Volume per atom and minimum direct gap in crystals that contain arsenic

The volume per atom and minimum direct gap of 17 crystals that contain arsenic follow. They were calculated with SIESTA, using AM05.

```
crystal            volume per atom (Å³)  minimum direct gap (eV)
NaAsF6 (Fm-3m)                   16.832                      4.7
AgAsO2 (C2/m)                    15.315                      1.9
Al6GaAs6P (Cm)                   22.898                      1.7
NaBeAs (P6_3/mmc)                18.371                      1.6
Al4AsP3 (P-4m2)                  21.335                      1.4
B4SbAs3 (Cm)                     14.911                      1.4
GaAl3As4 (Cm)                    23.287                      1.4
Ga4AsP3 (Amm2)                   21.160                      1.3
Mg4AsNCl2 (I-4m2)                18.062                      1.3
KMgAs (P4/nmm)                   26.912                      1.3
Al6GaSbAs6 (Cm)                  24.127                      1.2
AlGa2As3 (I-4m2)                 23.277                      0.9
Ga3InAsP3 (P3m1)                 22.448                      0.8
Ga4As3P (Pmm2)                   22.426                      0.7
KSnAs (P6_3mc)                   31.824                      0.5
AlIn2As3 (Imm2)                  26.655                      0.4
In4AsP3 (Amm2)                   26.662                      0.3
```

As a rule, the volume per atom is smaller where the minimum direct gap is larger. The rule is not strict. Not every pair fits. For Al6GaAs6P the minimum direct gap is 1.7 eV and the volume per atom is 22.898 Å³. For Mg4AsNCl2 they are 1.3 eV and 18.062 Å³. The volume per atom of Al6GaAs6P is larger, although its minimum direct gap is larger. Split the table. The 3 crystals that contain indium average 0.5 eV in minimum direct gap. The others average 1.5 eV.